### Calculated density, volume per atom, isotopically pure lattice thermal conductivity at 300 K and formation energy of crystals that contain indium

For 9 crystals that contain indium, the density, volume per atom, isotopically pure lattice thermal conductivity at 300 K and formation energy were calculated with PET-OMat-S using UPET 0.3.1, and the results are collected in the table below.

| crystal | structure | density (g/cm³) | volume per atom (Å³) | lattice thermal conductivity at 300 K, single isotopes (W/(m K)) | formation energy (eV/atom) |
|---|---|---|---|---|---|
| Ga2InN3 | Imm2 | 6.27 | 13.076 | 78.7 | -0.30 |
| Ga3InP4 | P-4m2 | 4.19 | 22.183 | 43.7 | -0.36 |
| GaInN2 | R3m | 6.34 | 13.911 | 67.7 | -0.17 |
| InTlS2 | R-3m | 6.40 | 24.875 | 1.0 | -0.53 |
| InAlN2 | R3m | 5.32 | 13.247 | 75.9 | -0.59 |
| GaInBP3 | P3m1 | 4.12 | 19.365 | 7.2 | -0.03 |
| InAs | zinc blende | 5.31 | 29.683 | 22.4 | -0.23 |
| Al2GaInN4 | I-4 | 5.05 | 12.105 | 51.3 | -0.81 |
| Al5InSb6 | P3m1 | 4.34 | 31.243 | 13.4 | -0.13 |

The isotopically pure lattice thermal conductivity at 300 K and the volume per atom tend to move in opposite directions: crystals with a higher isotopically pure lattice thermal conductivity at 300 K mostly show a smaller volume per atom. The tendency does not hold for InAlN2 and Al2GaInN4. The isotopically pure lattice thermal conductivity at 300 K is 75.9 W/(m K) for InAlN2 and 51.3 W/(m K) for Al2GaInN4, but the volume per atom of InAlN2, 13.247 Å³, is larger than the 12.105 Å³ of Al2GaInN4. Another case of this kind concerns InAs and GaInBP3. Of the two, InAs has the higher isotopically pure lattice thermal conductivity at 300 K, 22.4 W/(m K) as opposed to 7.2 W/(m K), whereas its volume per atom is larger: 29.683 Å³ against 19.365 Å³ for GaInBP3. The isotopically pure lattice thermal conductivity at 300 K ranges from 1.0 W/(m K) for InTlS2 to 78.7 W/(m K) for Ga2InN3.